We calculated the density of states near the Fermi level, lattice parameter a and density of 6 crystals of space group P3m1 that contain tin with HSE06, using the unnamed plane-wave code, and list them in the table. Unlike the other columns, the mean atomic mass is not calculated but taken from the chemical formula.

| crystal | DOS within 0.2 eV of the Fermi level (states/eV per atom) | mean atomic mass (u) | a (Å) | density (g/cm³) |
|---|---|---|---|---|
| InNiAuSn | 0.4 | 122 | 4.15 | 10.375 |
| NiAuPdSn | 0.3 | 120 | 4.02 | 11.008 |
| NiAuSnSb | 0.3 | 124 | 4.12 | 10.437 |
| CuAuPdSn2 | 0.3 | 121 | 4.42 | 10.594 |
| AgAuPdSn2 | 0.3 | 130 | 4.55 | 10.416 |
| Ge3Sn2C | 0.1 | 78 | 3.96 | 5.786 |

At 4.55 Å, the lattice parameter a of AgAuPdSn2 is the largest in the table. At the other end stands Ge3Sn2C, whose lattice parameter a of 3.96 Å is the smallest. Crystals with a larger lattice parameter a tend to have a higher mean atomic mass as well. CuAuPdSn2 and NiAuSnSb provide a counterexample. The lattice parameter a of CuAuPdSn2 is larger (4.42 Å against 4.12 Å), but the mean atomic mass of CuAuPdSn2 is lower (121 u against 124 u). A mean lattice parameter a of 4.33 Å belongs to the 3 crystals that contain palladium, and one of 4.08 Å to all the others.